# Computed maximum gap near the Fermi level and defect formation energy of selected point defects in crystals that contain sulfur

For 13 point defects in crystals that contain sulfur, the maximum gap near the Fermi level and defect formation energy were calculated in VASP 6.6.1 with PBE. The results are tabulated here.

```
crystal      crystal structure                                                                                defect  max. gap near the Fermi level (eV)  defect formation energy (eV)
Zn3CdTe2SeS                 Cm                                                   Se-on-Te antisite, cell of 32 atoms                               0.634                          −0.5
Ga2SeS                       –                                             S-on-Se antisite, sheet, cell of 48 atoms                               1.768                          −0.1
Sn4Se7S                      –                               S-on-Se antisite (site 4 of 7), sheet, cell of 36 atoms                               0.808                           0.0
Zr2HfSnS8                 C2/m                                                      S interstitial, cell of 25 atoms                               0.366                           0.5
AlGaCu2S4                  I-4  Cu vacancy (site 1 of 2), +2.25% biaxial strain in the (001) plane, cell of 31 atoms                               1.247                           0.8
Sn2SeS3                      –                                            Sn-on-Se antisite, sheet, cell of 36 atoms                               0.560                           1.2
Li3PSe2S2              P-42_1m                                                           S vacancy, cell of 31 atoms                               1.960                           1.2
SnSeS                        –                                                    S vacancy, sheet, cell of 35 atoms                               0.323                           1.2
Mg3Zn3SeS5                P3m1                                     Zn-on-Mg antisite (site 3 of 3), cell of 36 atoms                               1.701                           1.3
SiGe3S8                     C2                                             S vacancy (site 1 of 4), cell of 23 atoms                               1.060                           1.3
PtSn2Se3S3                   –                                      S vacancy (site 1 of 3), sheet, cell of 26 atoms                               0.265                           1.6
Zn2SeS                   P-4m2                                                   Zn-on-Se antisite, cell of 32 atoms                               1.173                           3.6
Mg2SeS                    R-3m                                                     Mg interstitial, cell of 29 atoms                               1.774                           4.0
```

For the S vacancy in Li3PSe2S2 the maximum gap near the Fermi level is 1.960 eV, the largest maximum gap near the Fermi level listed. For the S vacancy in PtSn2Se3S3 it is 0.265 eV, the smallest maximum gap near the Fermi level listed. The defect formation energy and the maximum gap near the Fermi level show no consistent connection here. The 5 crystals that contain tin have a mean maximum gap near the Fermi level of 0.464 eV, the others one of 1.415 eV.